**Calculated formation energy and degree of spin polarisation near the Fermi level of crystals that contain gold**

Listed are 6 crystals that contain gold together with their formation energy and degree of spin polarisation near the Fermi level. The numbers come from calculations with WC, run in SIESTA 5.4.2.

| crystal | structure | formation energy (eV/atom) | degree of spin polarisation (%) |
|---|---|---|---|
| NiAuO2 | R-3m | -0.62 | 65 |
| Ni3Au | Cu3Au type | 0.14 | 78 |
| Fe3Au | Cu3Au type | 0.17 | 73 |
| Mn3Zn4Au | Cmmm | -0.03 | 49 |
| In2Co2NiAu | P3m1 | 0.10 | 45 |
| FeAu3 | Cu3Au type | 0.22 | 80 |

The degree of spin polarisation near the Fermi level spans a range from 45 % for In2Co2NiAu up to 80 % for FeAu3, which mark the lowest and highest values in the set. By and large, the degree of spin polarisation near the Fermi level and the formation energy rise together here: where the degree of spin polarisation near the Fermi level is higher, the formation energy is usually higher too. Compare NiAuO2 with In2Co2NiAu. The degree of spin polarisation near the Fermi level is 65 % for NiAuO2 and 45 % for In2Co2NiAu, so NiAuO2 has the higher degree of spin polarisation near the Fermi level. Even so, its formation energy is lower: -0.62 eV/atom against 0.10 eV/atom.